## Table of density of states near the Fermi level, net spin moment per atom and degree of spin polarisation near the Fermi level for crystals of two elements

The table below lists the density of states near the Fermi level, net spin moment per atom and degree of spin polarisation near the Fermi level of 7 crystals of two elements, calculated with r2SCAN in the unnamed plane-wave code.

```
crystal    structure  DOS within 0.2 eV of the Fermi level (states/eV per atom)  net moment per atom (μB)  degree of spin polarisation (%)
MoO2        P4_2/mnm                                                       0.20                       0.7                            100.0
NdSe       rock salt                                                       1.48                       1.8                             79.9
Ni3Pd          Fm-3m                                                       1.03                       0.6                             72.7
LuCo2    cubic Laves                                                       1.04                       0.7                             66.7
ThFe2         I4/mmm                                                       1.01                       1.5                             58.9
ErAl2    cubic Laves                                                       0.95                       1.0                             49.3
GdIr3     Cu3Au type                                                       0.94                       1.7                             11.9
```

No clear relation between the density of states near the Fermi level and the degree of spin polarisation near the Fermi level is apparent in this table. Values of the density of states near the Fermi level extend from 1.48 states/eV per atom in the case of NdSe to 0.20 states/eV per atom in the case of MoO2.